## Calculated values of gap between filled and empty levels and maximum shift of a host atom for selenium interstitials in crystals that contain sulfur

Calculations with PBE, performed in VASP 6.6.1, yield the gap between filled and empty levels and maximum shift of a host atom of the 8 selenium interstitials in crystals that contain sulfur listed below.

```
crystal,crystal structure,defect,gap between filled and empty levels (eV),max. shift of a host atom (Å)
Pb2SeS,R-3m,"Se interstitial, cell of 29 atoms",0.371,1.15
Sn2SeS3,Ima2,"Se interstitial, cell of 25 atoms",0.152,1.37
MgZn3Se2S2,P3m1,"Se interstitial, cell of 33 atoms",1.475,0.99
Zn4TeSe2S,P3m1,"Se interstitial, cell of 33 atoms",0.538,1.05
Cd3TeSeS,P3m1,"Se interstitial, cell of 25 atoms",0.237,1.28
Zn5Se2S3,R3m,"Se interstitial, cell of 31 atoms",1.352,1.21
Zn6SeS5,P3m1,"Se interstitial, cell of 37 atoms",0.925,1.09
Zn2Cd4Se3S3,P3m1,"Se interstitial, cell of 37 atoms",0.325,1.26
```

The largest gap between filled and empty levels in the table belongs to the Se interstitial in MgZn3Se2S2, with 1.475 eV, and the smallest to the Se interstitial in Sn2SeS3, with 0.152 eV. Crystals with a larger gap between filled and empty levels tend to have a smaller maximum shift of a host atom.

An exception is the Se interstitial in Zn5Se2S3 compared with the Se interstitial in Zn4TeSe2S. Although the Se interstitial in Zn5Se2S3 has the larger gap between filled and empty levels, 1.352 eV against 0.538 eV, its maximum shift of a host atom of 1.21 Å is larger than the 1.05 Å of the Se interstitial in Zn4TeSe2S. The mean gap between filled and empty levels is 0.923 eV over the 5 crystals that contain zinc and 0.253 eV over the remaining ones.